Below are 13 crystals of two elements. For each, the maximum zone-centre phonon frequency without LO shift and density of states near the Fermi level are given. The values come from PBE calculations in VASP.

```
crystal     structure  max. phonon at Γ, no LO shift (cm⁻¹)  DOS within 0.2 eV of the Fermi level (states/eV per atom)
PdIr2          I4/mmm                                   188                                                      1.333
Ag3Sb      Cu3Au type                                   128                                                      0.295
AlGa           P4/mmm                                   233                                                      0.391
MgCu3            Cmmm                                   303                                                      0.301
In3Ni2          P-3m1                                   196                                                      0.351
Ga2Pt    antifluorite                                   162                                                      0.425
TiB2           P6/mmm                                   881                                                      0.136
Mg3Zr      Cu3Au type                                   262                                                      0.940
YAg         CsCl type                                   117                                                      0.660
CoCu        NiAs type                                   259                                                      1.004
InSb           P4/mmm                                    80                                                      0.521
HfSi2          I4/mmm                                   277                                                      0.677
NiBi        NiAs type                                   203                                                      0.672
```

The density of states near the Fermi level is highest for PdIr2, 1.333 states/eV per atom, and lowest for TiB2, 0.136 states/eV per atom. The maximum zone-centre phonon frequency without LO shift does not predict the density of states near the Fermi level here. No clear tendency is visible.